Table of band gaps for crystals that contain silicon

The values of band gaps shown here for 12 crystals that contain silicon come from G0W0@PBE calculations carried out in VASP. Structures were not relaxed in these runs but taken from a prior relaxation with PBEsol. The mean atomic mass is not a calculated result. It follows directly from the chemical formula.

```json
[
  {"crystal": "YScSi2O7 (C2)", "mean atomic mass (u)": 27, "band gap (eV)": 7.628},
  {"crystal": "Si2GeSnO8 (C2/m)", "mean atomic mass (u)": 31, "band gap (eV)": 4.773},
  {"crystal": "Si9Ge (I-4)", "mean atomic mass (u)": 33, "band gap (eV)": 1.029},
  {"crystal": "ZrSiC2 (R3m)", "mean atomic mass (u)": 36, "band gap (eV)": 1.374},
  {"crystal": "ZrHfSiGeO8 (Pm)", "mean atomic mass (u)": 42, "band gap (eV)": 4.371},
  {"crystal": "WSiO5 (Pm)", "mean atomic mass (u)": 42, "band gap (eV)": 4.329},
  {"crystal": "SiSn3O8 (R-3)", "mean atomic mass (u)": 43, "band gap (eV)": 2.599},
  {"crystal": "HfSiGePbO8 (P2)", "mean atomic mass (u)": 51, "band gap (eV)": 2.663},
  {"crystal": "Si5Sn3 (P-43m)", "mean atomic mass (u)": 62, "band gap (eV)": 0.852},
  {"crystal": "SiPbC2 (P-4m2)", "mean atomic mass (u)": 65, "band gap (eV)": 1.369},
  {"crystal": "ScAuSi (half-Heusler)", "mean atomic mass (u)": 90, "band gap (eV)": 0.500},
  {"crystal": "Os4Si3Ge (R3)", "mean atomic mass (u)": 115, "band gap (eV)": 0.761}
]
```

In this set, ScAuSi has the smallest band gap, at 0.500 eV, and YScSi2O7 the largest band gap, at 7.628 eV. There is a general tendency here: where the mean atomic mass is higher, the band gap is usually smaller. Comparing HfSiGePbO8 and Si9Ge shows an exception. The mean atomic mass is higher for HfSiGePbO8 (51 u) than for Si9Ge (33 u). The band gap, however, is larger for HfSiGePbO8 (2.663 eV) than for Si9Ge (1.029 eV).